### Table of elastic constant C33, Debye temperature and mean nearest-neighbour distance for crystals that contain scandium

This table holds 14 crystals that contain scandium. Each row gives the elastic constant C33, Debye temperature and mean nearest-neighbour distance, calculated with PBEsol in VASP 6.6.1.

```
crystal,C33 (GPa),elastic Debye temperature (K),mean nearest-neighbour distance (Å)
ScAl2InO6 (P-3m1),314.89,677.3,1.925
YScIn2N4 (R3m),343.28,561.4,2.310
YScIn2N4 (P4mm),299.75,565.9,2.260
Sc3GaH12 (R-3m),66.12,312.8,1.850
YScN2 (P4/mmm),381.22,728.6,2.337
ScGa2InO6 (P-3m1),277.86,552.4,1.980
Sc3C2Cl (P-3m1),184.91,600.8,2.332
ScInS2 (R-3m),110.96,321.6,2.700
Sc4AlN5 (I4/mmm),421.06,925.6,2.136
ScAl3O6 (R3),355.27,865.9,1.888
ScAl2N3 (I-4m2),244.26,669.2,1.942
Sc5InN6 (P4/mmm),374.33,782.2,2.224
Sc2O3 (R-3c),252.77,678.3,2.060
ScAlGaN3 (I4mm),374.48,842.6,2.030
```

As a rule, a higher elastic constant C33 comes with a higher Debye temperature. The rule is a tendency, not a law. An exception is YScIn2N4 (R3m) against Sc2O3: YScIn2N4 (R3m) has the higher elastic constant C33 of the two (343.28 GPa against 252.77 GPa), yet its Debye temperature of 561.4 K is lower than that of Sc2O3 (678.3 K). We see the same break with YScN2 and ScAl3O6. For YScN2, the elastic constant C33 is 381.22 GPa and the Debye temperature is 728.6 K. For ScAl3O6, the elastic constant C33 is 355.27 GPa and the Debye temperature is 865.9 K. So YScN2 has the higher elastic constant C33, yet its Debye temperature is lower. Group the crystals. Those that contain aluminium (5 of them) average 796.1 K in Debye temperature. The remaining ones average 567.1 K. Sc3GaH12 shows the lowest Debye temperature, 312.8 K. Sc4AlN5 shows the highest, 925.6 K.